## Table of density and volume per atom for crystals with the bcc structure

The table lists the calculated density and volume per atom of 10 crystals with the bcc structure, obtained with revPBE in the unnamed code.

| crystal | density (g/cm³) | volume per atom (Å³) |
|---|---|---|
| Os | 21.2 | 14.91 |
| Pt | 20.2 | 16.05 |
| W | 18.7 | 16.29 |
| Pd | 11.2 | 15.76 |
| Bi | 10.8 | 32.25 |
| In | 6.6 | 28.79 |
| Ga | 5.9 | 19.70 |
| Al | 2.6 | 17.20 |
| Sr | 2.5 | 57.07 |
| Rb | 1.4 | 98.86 |

Among these crystals the density is highest for Os (21.2 g/cm³) and lowest for Rb (1.4 g/cm³). Crystals with a higher density generally have a smaller volume per atom. The tendency does not hold for Bi and Al: the density of Bi is higher (10.8 g/cm³ against 2.6 g/cm³), while its volume per atom is larger (32.25 Å³ against 17.20 Å³). Bi is denser than Al despite its larger volume per atom, because its atoms are heavier on average, at 209 u against 27 u.